All values in the table were calculated with PBEsol+D3 in GPAW and give the formation energy, band gap, mean nearest-neighbour distance and density of 14 crystals that contain selenium.

| crystal | structure | formation energy (eV/atom) | band gap (eV) | mean nearest-neighbour distance (Å) | density (g/cm³) |
|---|---|---|---|---|---|
| Ba4SeS3 | Pm-3m | -2.1469 | 1.87 | 3.1835 | 4.661 |
| Mg3ZnSe4 | P-43m | -1.0641 | 2.20 | 2.4781 | 3.855 |
| Mg3Te2Se | I-4m2 | -0.9271 | 2.20 | 2.6624 | 3.770 |
| MgAlGaSe4 | I-4 | -0.8699 | 2.22 | 2.4199 | 4.282 |
| Al4Se3S | P3m1 | -0.7176 | 0.97 | 2.4091 | 3.357 |
| KAuSeO6 | P312 | -0.6363 | 1.49 | 1.9329 | 5.218 |
| Ga4Se3S | P3m1 | -0.6014 | 0.94 | 2.4206 | 4.919 |
| Zn3Al3SbAs2Se3 | Cm | -0.4880 | 0.98 | 2.4302 | 4.721 |
| Zn3Te2Se | I-4m2 | -0.4375 | 1.15 | 2.5197 | 5.824 |
| SiSe2 | CdI2 type | -0.3833 | 0.26 | 2.4566 | 4.996 |
| SnSe2 | CdI2 type | -0.3685 | 0.17 | 2.7081 | 6.240 |
| GeSeS | P3m1 | -0.2624 | 0.00 | 2.4633 | 5.058 |
| SiSe2 | Pa-3 | -0.1003 | 0.00 | 2.4935 | 5.474 |
| CuSe | P4_2/mmc | -0.0081 | 0.00 | 2.3685 | 5.967 |

The crystals with a larger band gap mostly have a lower formation energy. Against this tendency, MgAlGaSe4 has a larger band gap than Ba4SeS3 (2.22 eV and 1.87 eV) and still a higher formation energy (-0.8699 eV/atom and -2.1469 eV/atom). In the table, the highest formation energy belongs to CuSe (-0.0081 eV/atom) and the lowest formation energy to Ba4SeS3 (-2.1469 eV/atom).

Band gaps calculated with PBEsol+D3 are usually smaller than measured ones. The calculations leave open whether all of these crystals can be made, and some of them exist only on paper.